Crystals that contain niobium: calculated minimum direct gaps

In a series of GPAW calculations with LDA, the minimum direct gaps were determined for 11 crystals that contain niobium, and the table summarizes the outcome. The geometries entering the calculations had been obtained earlier by relaxation with PBE. The mean atomic mass listed for each crystal follows from its formula alone and does not come from the calculations.

```
crystal	structure	mean atomic mass (u)	minimum direct gap (eV)
Nb2MnCoSb2	R3m	91	0.3
Cs4NbInBr12	R-3m	94	0.5
Cs4NbBiCl12	P-3m1	70	0.9
Li2TaNbO6	P4/m	38	2.3
TaNbO5	Pm	51	2.3
Ta3NbO10	Pm	57	2.4
Ta3NbO10	Pmm2	57	2.4
Nb2O5	Pbam	38	2.5
Li2NbAsO6	R3	28	2.8
Sr2NbInO6	Fm-3m	48	3.6
YNbO4	Imm2	41	3.9
```

The minimum direct gap of YNbO4, 3.9 eV, is the largest in the set, whereas that of Nb2MnCoSb2, 0.3 eV, is the smallest. The minimum direct gap and the mean atomic mass broadly move in opposite directions, so that crystals whose minimum direct gap is larger usually have a lower mean atomic mass.

An exception to the trend appears when Sr2NbInO6 is compared with Li2TaNbO6. The minimum direct gap of Sr2NbInO6, 3.6 eV, is larger than that of Li2TaNbO6, 2.3 eV, and still its mean atomic mass is higher, 48 u against 38 u. If only the 8 crystals that contain oxygen are considered, the average minimum direct gap is 2.8 eV, whereas the other crystals give an average of 0.6 eV.